The table lists the minimum direct gaps of 11 crystals that contain oxygen, as calculated with PBE in SIESTA. Prior to these calculations, the structures had been relaxed with r2SCAN. Values of the mean atomic mass derive from the formula rather than from the calculations.

```
crystal                   minimum direct gap (eV)  mean atomic mass (u)
LuZrNO2 (Pmma)                              1.167                  62.4
KZr2BiO6 (Fm-3m)                            0.831                  52.7
HfTiO4 (Pmma)                               2.231                  48.4
Zr2HfGeO8 (Amm2)                            2.646                  46.8
YZrNO2 (Pmma)                               1.103                  45.2
CaMoO4 (I4_1/a)                             3.338                  33.3
YAlO3 (cubic perovskite)                    3.478                  32.8
NbVO5 (Pmn2_1)                              1.960                  32.0
Mg2TiGeO6 (R3)                              3.301                  26.5
Mg5ZnO6 (Amm2)                              3.055                  23.6
NaHSO4 (P2_1/c)                             5.912                  17.2
```

The largest minimum direct gap in the table is found for NaHSO4 (5.912 eV), the smallest for KZr2BiO6 (0.831 eV). Where the minimum direct gap is larger, the mean atomic mass is usually lower. An exception is YAlO3: its minimum direct gap is larger than that of Mg5ZnO6 (3.478 eV against 3.055 eV), yet its mean atomic mass is higher (32.8 u against 23.6 u). A further exception is found for HfTiO4 and YZrNO2: the minimum direct gap of HfTiO4 is larger (2.231 eV against 1.103 eV), yet its mean atomic mass is higher than that of YZrNO2 (48.4 u against 45.2 u). A mean minimum direct gap of 1.437 eV is found for the 4 crystals that contain zirconium, compared with 3.325 eV for the rest.